**Comparison of net spin moment per atom and mean nearest-neighbour distance across films with (001) faces**

All 12 films with (001) faces in the table were calculated in Quantum ESPRESSO 7.5 with PBE, and the net spin moment per atom and mean nearest-neighbour distance given are the resulting values.

| crystal | crystal structure | film | net moment per atom (μB) | mean nearest-neighbour distance (Å) |
|---|---|---|---|---|
| VO2(001) | P4_2/mnm | 4.3 Å | 0.111 | 1.811 |
| MnSi(001) | P2_13 | 9.0 Å | 0.777 | 2.333 |
| Na4IrO4(001) | I4/m | 4.8 Å | 0.333 | 2.090 |
| Cr3S4(001) | C2/m | 10.8 Å | 1.105 | 2.273 |
| Fe(001) | fcc | 3.5 Å | 2.797 | 2.463 |
| Co5Ru(001) | P2/m | 6.2 Å | 1.568 | 2.503 |
| Co(001) | fcc | 12.3 Å | 1.734 | 2.461 |
| CoAs(001) | Pnma | 5.9 Å | 0.000 | 2.325 |
| Fe2Co(001) | Fmmm | 6.0 Å | 2.463 | 2.431 |
| Mn3AsP2(001) | – | 9 Å, As at the surface | 0.951 | 2.299 |
| MnS(001) | rock salt | 15.3 Å | 2.296 | 2.525 |
| Mn3BP2(001) | – | 9 Å, B at the surface | 0.724 | 2.163 |

The net spin moment per atom and the mean nearest-neighbour distance go roughly together in this table, in that a larger net spin moment per atom usually comes with a larger mean nearest-neighbour distance. Comparing Fe2Co(001) and Co5Ru(001) shows an exception. The net spin moment per atom is larger for Fe2Co(001) (2.463 μB) than for Co5Ru(001) (1.568 μB). The mean nearest-neighbour distance, however, is smaller for Fe2Co(001) (2.431 Å) than for Co5Ru(001) (2.503 Å).